**Table of outward shift of the neighbours and defect formation energy for point defects in crystals that contain indium**

Here are 20 point defects in crystals that contain indium with their outward shift of the neighbours and defect formation energy. The values come from PBE calculations run in VASP 6.6.1.

```
crystal      crystal structure                                                                       defect  mean outward shift of neighbours (Å)  defect formation energy (eV)
GaInSbP                   Pmm2  P-on-Sb antisite, −1.6% biaxial strain in the (001) plane, cell of 32 atoms                                  −0.2                         −0.52
AlInSbAs                  Pmm2                                          As-on-In antisite, cell of 32 atoms                                   0.0                          1.20
ScInN2                    R-3m                                   N vacancy (next to 6 Sc), cell of 31 atoms                                   0.1                          3.92
In4SbAsP2                  R3m                                    P vacancy (site 1 of 2), cell of 31 atoms                                  −0.3                          1.58
LaIn3               Cu3Au type                                                 In vacancy, cell of 31 atoms                                   0.0                          0.78
GaInCu2S4                  I-4                                          Ga-on-In antisite, cell of 32 atoms                                  −0.1                         −0.29
Sc3In2N5                  R-3m                                   Sc vacancy (site 1 of 2), cell of 29 atoms                                   0.2                          8.90
AlGaIn2N4                   Pm                            Al-on-In antisite (site 2 of 2), cell of 32 atoms                                  −0.2                         −3.01
GaIn2Sb3                  P3m1                            Ga-on-In antisite (site 1 of 2), cell of 24 atoms                                  −0.1                         −0.05
Al2GaInN4               P222_1                                   Al vacancy (site 2 of 2), cell of 31 atoms                                   0.2                          8.83
AlInO3                     R3c                                          Al-on-In antisite, cell of 40 atoms                                  −0.2                         −3.11
Sc5InN6                   P2/m                                    N vacancy (site 4 of 4), cell of 23 atoms                                   0.1                          3.64
Al2Ga3InP6                  Cm                                   Al vacancy (site 2 of 2), cell of 23 atoms                                  −0.1                          4.55
AlGaIn2O6                   Cm                            Al-on-In antisite (6-fold site), cell of 30 atoms                                  −0.1                         −3.31
GaInAs2                   P3m1                                  As vacancy (next to 4 In), cell of 31 atoms                                  −0.1                          2.02
GaIn3Sb2As2                R3m                  As-on-In antisite (next to 3 As and 1 Sb), cell of 32 atoms                                   0.0                          1.41
GaInTe2                   P2/m                            In-on-Ga antisite (site 1 of 2), cell of 24 atoms                                   0.1                         −0.12
AlGaIn2Sb4                Pmm2                                          Al-on-In antisite, cell of 32 atoms                                  −0.1                         −0.08
Ga3InN4                     Pm                                   Ga vacancy (site 3 of 3), cell of 31 atoms                                   0.3                          6.78
AlIn2As3                 I-4m2                                          Al-on-In antisite, cell of 30 atoms                                  −0.1                         −0.46
```

- The Sc vacancy in Sc3In2N5 has the highest defect formation energy in the table at 8.90 eV, and the Al-on-In antisite in AlGaIn2O6 the lowest at −3.31 eV.
- As a rule, though with exceptions, the defect formation energy is higher where the outward shift of the neighbours is larger.
- This does not hold for the In-on-Ga antisite in GaInTe2 and the Al vacancy in Al2Ga3InP6, though: the outward shift of the neighbours of the In-on-Ga antisite in GaInTe2 is larger (0.1 Å compared with −0.1 Å), yet its defect formation energy is lower than that of the Al vacancy in Al2Ga3InP6 (−0.12 eV compared with 4.55 eV).
- The same thing happens with the Ga-on-In antisite in GaInCu2S4 and the P vacancy in In4SbAsP2. With −0.1 Å, the Ga-on-In antisite in GaInCu2S4 has the larger outward shift of the neighbours (against −0.3 Å for the P vacancy in In4SbAsP2), but its defect formation energy is lower: −0.29 eV against 1.58 eV.
- Averaged over the 6 crystals that contain nitrogen, the defect formation energy is 4.84 eV. For the rest it is 0.26 eV.